All values in the table were calculated with rev-vdW-DF2 in Quantum ESPRESSO and give the lattice parameter b and lattice parameter c of 12 crystals of space group Pmm2 that contain selenium.

| crystal | b (Å) | c (Å) |
|---|---|---|
| Pt3MoTe2Se6 | 12.1632 | 6.126 |
| Ta3MoTe2Se6 | 13.3857 | 6.058 |
| TaNbWMoSe8 | 12.9640 | 5.855 |
| TaNbW2Se8 | 12.9797 | 5.851 |
| W3MoTe2Se6 | 13.4441 | 5.818 |
| NbW2MoSe8 | 12.9567 | 5.788 |
| NbReW2Se8 | 13.1201 | 5.738 |
| ReW2MoSe8 | 13.1391 | 5.724 |
| WMo3Se8 | 13.0786 | 5.721 |
| W3MoSe8 | 13.0984 | 5.720 |
| Pb4Se3S | 12.2631 | 4.326 |
| Sn4Se3S | 11.9572 | 4.254 |

In the table, the largest lattice parameter b belongs to W3MoTe2Se6 (13.4441 Å) and the smallest lattice parameter b to Sn4Se3S (11.9572 Å). For these crystals, lattice parameter c and lattice parameter b are not clearly related.